This table gives substitution energy and distance to the site's neighbours for 11 point defects in crystals that contain hafnium. Calculations done in UPET at the PET-OMat-S level.

| crystal | crystal structure | defect | substitution energy (eV) | mean distance to neighbours (Å) |
|---|---|---|---|---|
| ZrHf | WC type | Y-doped, −3% biaxial strain in the (0001) plane, cell of 36 atoms | 0.6 | 3.17 |
| HfTeSe | – | Br-doped, sheet, cell of 36 atoms | −1.0 | 2.85 |
| HfCo | CsCl type | W-doped, cell of 32 atoms | 1.6 | 2.70 |
| Zr3Hf2S10 | – | Se-doped, sheet, cell of 30 atoms | 0.3 | 2.70 |
| ZrHfTaS6 | – | As-doped, sheet, cell of 27 atoms | 2.1 | 2.64 |
| HfP | P6_3/mmc | C-doped, cell of 32 atoms | 0.9 | 2.36 |
| HfNb2CN2 | P-3m1 | Na-doped, cell of 24 atoms | 1.5 | 2.32 |
| Hf3TiN4 | Pm-3m | Zr-doped, cell of 32 atoms | −0.1 | 2.30 |
| ZrHfTiN3 | P3m1 | Sn-doped, cell of 24 atoms | 6.4 | 2.24 |
| HfTiN2 | P4/mmm | H-doped, +2% biaxial strain in the (001) plane, cell of 32 atoms | 3.2 | 2.23 |
| HfSiO4 | I4_1/amd | Sn-doped, cell of 36 atoms | 6.8 | 2.22 |

Trend: higher substitution energy, smaller distance to the site's neighbours. It holds for most rows, not all. W-doped HfCo is an exception with respect to Zr-doped Hf3TiN4. Its substitution energy is higher (1.6 eV against −0.1 eV), but its distance to the site's neighbours is larger (2.70 Å against 2.30 Å). The substitution energy of Sn-doped HfSiO4 is the highest here, 6.8 eV. That of Br-doped HfTeSe is the lowest, −1.0 eV.